## Table of electron affinity, band gap and ionisation energy for films that contain chlorine

This table covers 7 films that contain chlorine. For each of them it gives the electron affinity, band gap and ionisation energy. The values come from LDA calculations run in Quantum ESPRESSO. The calculations used structures relaxed earlier with r2SCAN.

```
crystal,crystal structure,film,electron affinity (eV),band gap (eV),ionisation energy (eV)
CsClO3(11-20),R3m,12.7 Å,1.359,5.24,6.6
KClO3(010),P2_1/m,16.8 Å,1.858,5.11,7.0
AgCl(001),rock salt,13.6 Å,5.036,0.72,5.8
SrCl2(110),fluorite,22.0 Å,1.999,4.37,6.4
Li2HCl(11-20),R-3m,5.0 Å,2.087,3.15,5.2
BaCl2(010),Pnma,9.4 Å,2.082,4.79,6.9
CsICl2(10-10),R-3m,7.2 Å,4.037,2.04,6.1
```

The electron affinity and the band gap tend to move in opposite directions. This holds for most entries. An exception appears with BaCl2(010) and SrCl2(110). With 2.082 eV, BaCl2(010) has the larger electron affinity, while SrCl2(110) has 1.999 eV. The band gap of BaCl2(010), 4.79 eV, is larger than the 4.37 eV of SrCl2(110). Sorted by electron affinity, the table starts with CsClO3(11-20) at 1.359 eV. It ends with AgCl(001) at 5.036 eV.